Computed Poisson's ratio and Young's modulus for a set of crystals that contain rhodium

Values of Poisson's ratio and Young's modulus are given for 10 crystals that contain rhodium. They were obtained from PBE calculations run in CP2K.

```
crystal,structure,Poisson's ratio,Young's modulus (GPa)
Rh3Ge,Cu3Au type,0.37,159
Rh3Ru,Cu3Au type,0.24,423
Al2CuRh,P4/mmm,0.31,167
TaMnAlRh,F-43m,0.27,300
NbRh3,Cu3Au type,0.25,369
RhRu3N,Pm-3m,0.29,353
Al3RhN,Pm-3m,0.38,120
RhRu,P4/mmm,0.24,447
Al2CuRh,P2/m,0.32,151
Al2CuRh,Heusler,0.36,131
```

The table shows a broad inverse relation between Young's modulus and Poisson's ratio: a higher Young's modulus usually accompanies a lower Poisson's ratio. Counter to this, Rh3Ge combines a higher Young's modulus than Al2CuRh (P2/m) (159 GPa against 151 GPa) with a higher Poisson's ratio (0.37 against 0.32).